## A table of bulk modulus, Young's modulus and Poisson's ratio for crystals that contain rhodium

Here we look at 9 crystals that contain rhodium. For each one, the table gives the bulk modulus, Young's modulus and Poisson's ratio as calculated with PET-OMat-S using UPET.

```
crystal             bulk modulus (GPa)  Young's modulus (GPa)  Poisson's ratio
CuAg2Rh (P4/mmm)                129.47                    111             0.36
Al3Rh (P6_3/mmc)                130.58                    137             0.33
CuAgRh (P3m1)                   147.02                    144             0.34
Al5CoNi2Rh2 (C2/m)              169.97                    146             0.36
Cu3Rh (Cmmm)                    168.28                    151             0.35
Nb3AlRhMo3 (Pmm2)               199.81                    236             0.30
HfRh3 (Cu3Au type)              218.24                    276             0.29
TaCo2Rh (P4/mmm)                239.19                    339             0.26
RhW (Pmma)                      273.90                    345             0.29
```

Looking down the column, RhW has the highest bulk modulus in the table (273.90 GPa), while CuAg2Rh has the lowest (129.47 GPa). One trend stands out: when the Young's modulus is higher, the bulk modulus is in most cases higher too. Exceptions do occur, such as Cu3Rh compared with Al5CoNi2Rh2. With 151 GPa against 146 GPa, Cu3Rh has the higher Young's modulus, but its bulk modulus (168.28 GPa) is lower than that of Al5CoNi2Rh2 (169.97 GPa). The 3 crystals that contain copper have a mean bulk modulus of 148.26 GPa. For the others, the mean is 205.28 GPa.